**Band gap and mean nearest-neighbour distance computed for crystals that contain gallium**

The table below lists the band gap and mean nearest-neighbour distance of 8 crystals that contain gallium, all calculated with r2SCAN in GPAW.

| crystal | structure | band gap (eV) | mean nearest-neighbour distance (Å) |
|---|---|---|---|
| GaAl3As4 | Cm | 1.49 | 2.4571 |
| GaN | wurtzite | 2.32 | 1.9634 |
| NaGa4 | I4/mmm | 0.00 | 2.6809 |
| BaGaAu4 | P6/mmm | 0.00 | 2.9167 |
| TiGaNi2 | Heusler | 0.00 | 2.5277 |
| CsGa7 | R-3m | 0.00 | 2.7323 |
| AlGaInP3 | P3m1 | 1.52 | 2.3935 |
| GaCuSiSe4 | Ama2 | 0.00 | 2.3170 |

The band gap and the mean nearest-neighbour distance broadly move in opposite directions: a larger band gap usually comes with a smaller mean nearest-neighbour distance. A counterexample is GaAl3As4, whose band gap (1.49 eV) is larger than that of GaCuSiSe4 (0.00 eV) but whose mean nearest-neighbour distance (2.4571 Å) is larger than the value for GaCuSiSe4 (2.3170 Å). Of all the crystals listed, BaGaAu4 has the largest mean nearest-neighbour distance (2.9167 Å) and GaN the smallest (1.9634 Å).